Table of electron–phonon coupling constant, Young's modulus and longitudinal speed of sound for crystals that contain nickel

This entry collects electron–phonon coupling constant, Young's modulus and longitudinal speed of sound for 7 crystals that contain nickel. None of the values is measured: I calculated all of them in the unnamed plane-wave code with PBEsol.

```
crystal    structure  electron–phonon coupling λ  Young's modulus (GPa)  longitudinal speed of sound (km/s)
TiAlNi2      Heusler                       0.649                 188.88                                 6.5
Ta2Ni         I4/mcm                       0.617                 240.79                                 4.8
ZrNi6Si4       P-6m2                       0.404                 228.91                                 6.8
NiPtSi2       Pmn2_1                       0.288                 211.24                                 5.6
NbAl5Ni4      P4/mmm                       0.267                 206.40                                 6.7
In3Ni2Cu        Cmmm                       0.187                 124.85                                 4.5
Al3NiRhRu       P4mm                       0.158                 285.16                                 6.8
```

Sorting the crystals by longitudinal speed of sound brings no clear order into their electron–phonon coupling constant. Of the crystals listed, TiAlNi2 has the largest electron–phonon coupling constant, 0.649, and Al3NiRhRu the smallest, 0.158.